VASP calculations at the PBE level gave the volume per atom and density of states near the Fermi level of 11 crystals of space group I4mm shown in the table.

\begin{tabular}{lrr}
\hline
crystal & volume per atom (Å³) & DOS within 0.2 eV of the Fermi level (states/eV per atom) \\
\hline
LaZnNi2Si & 17.1 & 0.87 \\
LaNi2SiSn & 18.7 & 0.77 \\
TaNbW3 & 16.8 & 0.51 \\
MoSiC & 12.0 & 0.51 \\
WMoO5 & 18.0 & 0.41 \\
AlNiAg & 14.2 & 0.40 \\
BaSrNbO4 & 15.7 & 0.40 \\
ZrNbPb2O6 & 14.3 & 0.39 \\
NiCu2AuSn2 & 17.0 & 0.36 \\
AlIn2SbP2 & 23.7 & 0.34 \\
Hf3TiCN3 & 11.5 & 0.30 \\
\hline
\end{tabular}

LaZnNi2Si has the highest density of states near the Fermi level (0.87 states/eV per atom) and Hf3TiCN3 the lowest (0.30 states/eV per atom). The values show no clear connection between density of states near the Fermi level and volume per atom. Separating the 3 crystals that contain silicon from the others gives mean densities of states near the Fermi level of 0.72 states/eV per atom and 0.39 states/eV per atom, respectively.